This table holds the maximum shift of a host atom, defect formation energy and outward shift of the neighbours of 9 point defects in crystals that contain indium. The numbers come from PBEsol calculations run in VASP.

```
crystal	crystal structure	defect	max. shift of a host atom (Å)	defect formation energy (eV)	mean outward shift of neighbours (Å)
ScInN2	P2/m	Sc vacancy (site 2 of 2), cell of 23 atoms	0.141	9.095	0.127
Ga2InP3	I-4m2	P-on-Ga antisite, cell of 30 atoms	0.120	2.624	0.033
YIn2N3	P-3m1	N vacancy (next to 6 In), cell of 23 atoms	0.010	1.583	-0.002
GaInN2	R3m	In-on-Ga antisite, cell of 28 atoms	0.162	0.937	0.162
In4Sb2AsP	P3m1	Sb-on-As antisite, −0.75% biaxial strain in the (0001) plane, cell of 32 atoms	0.122	0.355	0.118
InSb3Te3Se3	–	Te-on-Se antisite (site 1 of 3), sheet, cell of 20 atoms	0.044	0.351	0.032
In2PN	R3m	P-on-In antisite (next to 1 N), cell of 28 atoms	0.390	-0.437	-0.390
AlIn3N4	Pm	Al-on-In antisite (site 2 of 3), cell of 32 atoms	0.225	-3.038	-0.212
InAlN2	P3m1	Al-on-In antisite, cell of 36 atoms	0.216	-3.237	-0.197
```

Compare the defect formation energy and outward shift of the neighbours columns. Mostly, where the defect formation energy is higher, the outward shift of the neighbours is larger too. Take the P-on-Ga antisite in Ga2InP3 and the In-on-Ga antisite in GaInN2. The defect formation energy of the P-on-Ga antisite in Ga2InP3 is higher (2.624 eV vs. 0.937 eV), but its outward shift of the neighbours is smaller (0.033 Å vs. 0.162 Å). This goes against the trend. The defects are neutral. Their energies are for atoms exchanged with the pure elements.